### Crystals that contain niobium: calculated volume per atom, formation energy, density and density of states near the Fermi level

Calculated values of the volume per atom, formation energy, density and density of states near the Fermi level for 9 crystals that contain niobium are summarized below. The calculations used WC as implemented in Quantum ESPRESSO.

```
crystal    structure  volume per atom (Å³)  formation energy (eV/atom)  density (g/cm³)  DOS within 0.2 eV of the Fermi level (states/eV per atom)
NbAl3         I4/mmm                 15.68                     -0.4331            4.604                                                      0.134
NbN         wurtzite                 12.94                     -0.9044            6.860                                                      0.293
NbC        rock salt                 11.07                     -0.6383            7.866                                                      0.363
ZrNbN2         P-6m2                 11.12                     -1.5935            7.923                                                      0.379
NbGa3         I4/mmm                 15.49                     -0.3512            8.098                                                      0.161
TaNb3C4        Pm-3m                 11.08                     -0.6413            9.513                                                      0.358
TaNbMo2C2       P3m1                 13.03                     -0.4066           10.406                                                      0.358
TaNbCN         P-6m2                 11.03                     -0.8140           11.288                                                      0.499
NbPd3         I4/mmm                 15.09                     -0.4660           11.337                                                      0.468
```

- The density of states near the Fermi level and the volume per atom broadly move in opposite directions: a higher density of states near the Fermi level usually goes with a smaller volume per atom.
- Compared with TaNb3C4, NbPd3 has a higher density of states near the Fermi level (0.468 states/eV per atom versus 0.358 states/eV per atom) but a volume per atom that is larger (15.09 Å³ versus 11.08 Å³), contrary to the general tendency.
- A mean volume per atom of 11.55 Å³ is found for the 4 crystals that contain carbon, compared with 14.06 Å³ for the rest.